# Table of lattice thermal conductivity at 300 K and heat capacity at 300 K for crystals of two elements

Calculations with PBEsol in VASP 6.6.1 gave the lattice thermal conductivity at 300 K and heat capacity at 300 K of 8 crystals of two elements, which are collected in this table.

```
crystal           lattice thermal conductivity at 300 K (W/(m K))  isobaric heat capacity at 300 K (J/(K·mol of atoms))
BaTe (rock salt)                                             7.98                                                 25.09
Si3Sn (R3m)                                                 44.06                                                 21.40
HfO2 (I4_1/amd)                                             16.20                                                 19.09
BP (wurtzite)                                              435.77                                                 14.71
HfS2 (Fd-3m)                                                 4.90                                                 22.77
FeAs2 (Pnnm)                                                38.03                                                 22.64
LaCl3 (P6_3/m)                                               2.37                                                 24.12
OsP2 (Pnnm)                                                 43.99                                                 20.73
```

- Of the crystals in the table, BaTe had the highest heat capacity at 300 K, at 25.09 J/(K·mol of atoms), and BP the lowest, at 14.71 J/(K·mol of atoms).
- Where the heat capacity at 300 K was higher, the lattice thermal conductivity at 300 K was usually lower.
- The tendency did not hold for Si3Sn and HfO2. Si3Sn had a heat capacity at 300 K of 21.40 J/(K·mol of atoms) and a lattice thermal conductivity at 300 K of 44.06 W/(m K), while HfO2 had 19.09 J/(K·mol of atoms) and 16.20 W/(m K), so the higher heat capacity at 300 K came with the higher lattice thermal conductivity at 300 K.